Listed here are 15 indium-doped crystals that contain oxygen with their maximum gap near the Fermi level, distance to the site's neighbours, change in volume per atom and maximum atomic spin moment. The values were calculated with PBEsol, using VASP 6.6.1.

| crystal | crystal structure | defect | max. gap near the Fermi level (eV) | mean distance to neighbours (Å) | change in volume (%) | max. spin moment of an atom (μB) |
|---|---|---|---|---|---|---|
| ZnSnO3 | C2/m | In-doped, cell of 30 atoms | 1.622 | 2.169 | -0.85 | 0.1 |
| NaSn2BiO6 | R3 | In-doped, cell of 30 atoms | 1.662 | 2.178 | 0.76 | 0.2 |
| BaZrB2O6 | R-3 | In-doped, cell of 40 atoms | 4.245 | 2.145 | 0.86 | 0.1 |
| Sr2HfSnO6 | I4/m | In-doped, cell of 40 atoms | 3.956 | 2.124 | 0.90 | 0.1 |
| TiMnO3 | R-3 | In-doped, cell of 40 atoms | 0.790 | 2.164 | 1.00 | 4.2 |
| CeZr3O8 | Amm2 | In-doped, cell of 24 atoms | 1.815 | 2.299 | 1.15 | 0.2 |
| ZrO2 | Pca2_1 | In-doped, cell of 24 atoms | 3.822 | 2.232 | 1.23 | 0.1 |
| FeBO3 | R-3c | In-doped, cell of 40 atoms | 0.622 | 2.138 | 2.80 | 3.9 |
| GeO2 | P3_121 | In-doped, cell of 27 atoms | 2.900 | 2.035 | 3.32 | 0.2 |
| TiO2 | I4_1/amd | In-doped, +2.4% biaxial strain in the (001) plane, cell of 24 atoms | 3.483 | 2.020 | 3.78 | 0.1 |
| CuCrO2 | C2/m | In-doped, cell of 32 atoms | 1.295 | 2.143 | 3.98 | 2.7 |
| TiSiO4 | F-43m | In-doped, cell of 24 atoms | 3.757 | 1.979 | 4.15 | 0.1 |
| KAlSiO4 | P31c | In-doped, cell of 42 atoms | 3.976 | 2.009 | 4.45 | 0.1 |
| Zn2SiO4 | I-42d | In-doped, cell of 28 atoms | 2.091 | 2.037 | 4.92 | 0.1 |
| SiGe3O8 | C2 | In-doped, cell of 24 atoms | 3.369 | 2.028 | 4.95 | 0.2 |

Of the crystals listed, In-doped SiGe3O8 has the largest change in volume per atom, at 4.95 %, and In-doped ZnSnO3 the smallest, at -0.85 %. The change in volume per atom and the distance to the site's neighbours broadly move in opposite directions: where the former is larger, the latter is usually smaller. Compared with In-doped BaZrB2O6, In-doped ZrO2 has the larger change in volume per atom (1.23 % against 0.86 %) and yet the larger distance to the site's neighbours (2.232 Å against 2.145 Å). A further exception is found in In-doped CeZr3O8 and In-doped ZnSnO3. Although the change in volume per atom of In-doped CeZr3O8 is larger, at 1.15 % compared with -0.85 %, its distance to the site's neighbours (2.299 Å) is larger than that of In-doped ZnSnO3 (2.169 Å). Crystals that contain silicon, 4 in number, show a mean change in volume per atom of 4.62 %, compared with 1.72 % for the rest.